Listed are 12 crystals that contain tin with their bulk modulus and volume per atom, as calculated with r2SCAN in the unnamed code. The mean atomic mass is not a calculated result but follows from the formula.

| crystal | structure | bulk modulus (GPa) | mean atomic mass (u) | volume per atom (Å³) |
|---|---|---|---|---|
| Ba3ZrSn2O9 | P-3m1 | 160.58 | 59.0 | 14.34 |
| SnC | zinc blende | 136.92 | 65.4 | 16.09 |
| MnRu5Sn6 | C2/m | 140.03 | 106.0 | 19.67 |
| CuAu2Sn3 | R-3c | 87.29 | 135.6 | 21.62 |
| CuAg2Sn3 | R-3c | 75.48 | 105.9 | 21.65 |
| SnSiO4 | F-43m | 116.75 | 35.1 | 22.20 |
| SnS2 | Fd-3m | 45.00 | 60.9 | 23.68 |
| SnSeS | Imma | 41.04 | 76.6 | 25.44 |
| SnPb3S4 | Pm-3m | 57.72 | 108.6 | 26.22 |
| In3Sn | I4/mmm | 44.01 | 115.8 | 26.60 |
| CdSn4Se5 | I4/m | 48.43 | 98.2 | 26.62 |
| GeSn2Te3Se | Cm | 35.66 | 110.3 | 30.50 |

GeSn2Te3Se has the largest volume per atom in the table, 30.50 Å³. The smallest volume per atom, 14.34 Å³, belongs to Ba3ZrSn2O9. The bulk modulus and the volume per atom largely run against each other: a higher bulk modulus usually comes with a smaller volume per atom. The trend does not hold for CdSn4Se5 and SnSeS. With 48.43 GPa against 41.04 GPa, the bulk modulus of CdSn4Se5 is higher, while its volume per atom, 26.62 Å³ against 25.44 Å³, is larger.